Mean nearest-neighbour distance and lattice parameter c across a set of crystals of space group I4/mmm that contain boron

The table below lists the mean nearest-neighbour distance and lattice parameter c of 8 crystals of space group I4/mmm that contain boron. All values were calculated with PBEsol in GPAW.

\begin{tabular}{lrr}
\hline
crystal & mean nearest-neighbour distance (Å) & c (Å) \\
\hline
Ge2BC2 & 1.662 & 9.7512 \\
BaRh2B2 & 2.363 & 11.3068 \\
YNi2B2C & 1.847 & 10.3381 \\
LuAu2B2C & 1.949 & 11.2500 \\
LaRh2B2C & 1.941 & 10.2951 \\
LuNi2GeB2 & 2.144 & 9.7394 \\
LaPt2B2C & 1.953 & 10.6980 \\
LuNi2SiB2 & 2.116 & 9.7593 \\
\hline
\end{tabular}

The largest lattice parameter c is found for BaRh2B2 and the smallest for LuNi2GeB2, with values of 11.3068 Å and 9.7394 Å. No clear tendency links the mean nearest-neighbour distance to the lattice parameter c in these results.